Maximum zone-centre phonon frequency without LO shift, elastic constant C11 and elastic constant C13 across crystals of two elements

This table gathers the maximum zone-centre phonon frequency without LO shift, elastic constant C11 and elastic constant C13 of 14 crystals of two elements, all computed at the PET-OMat-S level with UPET.

```
crystal,"max. phonon at Γ, no LO shift (cm⁻¹)",C11 (GPa),C13 (GPa)
TaB2 (P6/mmm),775.49,594,197.26
MoN (NiAs type),551.79,496,233.15
Si11Ge (R3),500.06,174,31.93
Mn2P (I4/mcm),493.00,251,80.54
Al2Fe (I4/mmm),458.93,228,101.96
GeSe2 (I-42d),280.48,27,14.41
Ni3Pd (P4/mmm),269.67,303,166.27
CoRu4 (P-3m1),262.42,492,143.22
ThNi2 (P6/mmm),224.24,123,84.35
Hf7V (P-6m2),221.26,160,73.09
W5Te8 (P-3m1),203.15,102,55.94
ZnSe (wurtzite),201.98,94,30.16
Tl2Te5 (I4/m),143.24,29,14.39
ThPb2 (P4/nmm),110.00,89,22.71
```

Broadly speaking, elastic constant C11 and maximum zone-centre phonon frequency without LO shift increase together in this table. One departure from the rule concerns CoRu4 and Si11Ge. Although CoRu4 has the higher elastic constant C11 (492 GPa, compared with 174 GPa), its maximum zone-centre phonon frequency without LO shift of 262.42 cm⁻¹ is lower than the 500.06 cm⁻¹ of Si11Ge. One more counterexample is found in Hf7V and GeSe2. Even though Hf7V has the higher elastic constant C11 of the two (160 GPa versus 27 GPa), the maximum zone-centre phonon frequency without LO shift of Hf7V is lower, at 221.26 cm⁻¹ compared with 280.48 cm⁻¹. The spread in maximum zone-centre phonon frequency without LO shift is bounded by ThPb2, at 110.00 cm⁻¹, and TaB2, at 775.49 cm⁻¹. A close match in elastic constant C11 does not guarantee a close match in maximum zone-centre phonon frequency without LO shift. MoN and CoRu4 lie at 496 GPa and 492 GPa in the one, yet at 551.79 cm⁻¹ and 262.42 cm⁻¹ in the other.